## Computed density of states near the Fermi level and distance to the site's neighbours of point defects in crystals that contain molybdenum

The table below lists the density of states near the Fermi level and distance to the site's neighbours of 16 point defects in crystals that contain molybdenum, all calculated with PBEsol in the unnamed plane-wave code.

```
crystal	crystal structure	defect	DOS within 0.4 eV of the Fermi level (states/eV per atom)	mean distance to neighbours (Å)
MoSi7C8	R3m	4.17% N	0.16	1.9091
TaMoN2	P-6	W-doped, cell of 36 atoms	0.49	2.1085
TaW2Mo2C5	P3m1	16.7% Mn	0.28	2.1281
TiVMo2N4	P-3m1	6.25% O	0.40	2.1749
MoN	P6_3mc	4.17% O	0.39	2.2198
W4MoN5	Amm2	12.5% Zr	0.47	2.2213
HfNb3Mo2N6	P3m1	Bi-doped, cell of 48 atoms	0.36	2.3674
TiMo3N4	P-6m2	Sb-doped, cell of 32 atoms	0.42	2.3709
Nb2AlMo2C3	P6_3/mmc	16.7% P	0.53	2.5638
MoP2	Cmc2_1	12.5% Ag	0.28	2.5899
W4MoSi10	Fmmm	Re-doped, cell of 45 atoms	0.13	2.6087
PtMo3	Pm-3n	Cu-doped, cell of 32 atoms	0.94	2.7245
Al5Mo	P6_322	12.5% Mn	0.22	2.7386
W3Mo2	I4/mmm	Ta-doped, cell of 25 atoms	0.49	2.7398
GaMo2C	P6_3/mmc	Ge-doped, cell of 32 atoms	0.57	2.8705
BaMo6S8	R-3	8.33% Bi	0.39	2.9037
```

Within this table, knowing the density of states near the Fermi level of a crystal gives little indication of its distance to the site's neighbours.